# Computed outward shift of the neighbours and maximum shift of a host atom for germanium vacancies in crystals that contain germanium

The table below lists the outward shift of the neighbours and maximum shift of a host atom of 12 germanium vacancies in crystals that contain germanium, calculated with PBEsol in GPAW.

| crystal | crystal structure | defect | mean outward shift of neighbours (Å) | max. shift of a host atom (Å) |
|---|---|---|---|---|
| Ge3N4 | I-43d | Ge vacancy, cell of 27 atoms | -0.006 | 0.102 |
| HfTa2Ge6 | C222 | Ge vacancy (next to 5 Ge, 3 Hf and 2 Ta), cell of 35 atoms | -0.043 | 0.187 |
| FeCo2Ge | Heusler | Ge vacancy, cell of 31 atoms | -0.045 | 0.045 |
| Si7Ge | I-42m | Ge vacancy, cell of 31 atoms | -0.220 | 0.239 |
| Si3Ge | R3 | Ge vacancy (site 2 of 3), cell of 23 atoms | -0.243 | 0.483 |
| Ge7Sn | P3m1 | Ge vacancy (site 6 of 7), cell of 31 atoms | -0.308 | 0.572 |
| Si3Ge2 | Imm2 | Ge vacancy (next to 4 Ge), cell of 29 atoms | -0.357 | 0.411 |
| Si2Ge | P3m1 | Ge vacancy (site 1 of 4), cell of 47 atoms | -0.367 | 0.611 |
| SiGe7 | P-43m | Ge vacancy (next to 4 Ge), cell of 31 atoms | -0.405 | 0.428 |
| SiGe5C2 | P3m1 | Ge vacancy (next to 3 Ge and 1 Si), cell of 31 atoms | -0.427 | 0.521 |
| Si3Ge7 | Imm2 | Ge vacancy (site 4 of 4), cell of 29 atoms | -0.445 | 0.504 |
| Si3Ge4Sn3 | Cm | Ge vacancy (next to 3 Ge and 1 Si), cell of 29 atoms | -0.606 | 2.153 |

Crystals with a larger outward shift of the neighbours mostly have a smaller maximum shift of a host atom. An exception is the Ge vacancy in Ge7Sn: its outward shift of the neighbours is larger than that of the Ge vacancy in SiGe7 (-0.308 Å against -0.405 Å), yet its maximum shift of a host atom is larger (0.572 Å against 0.428 Å). The Ge vacancy in Si3Ge4Sn3 has the largest maximum shift of a host atom, 2.153 Å, and the Ge vacancy in FeCo2Ge the smallest, 0.045 Å.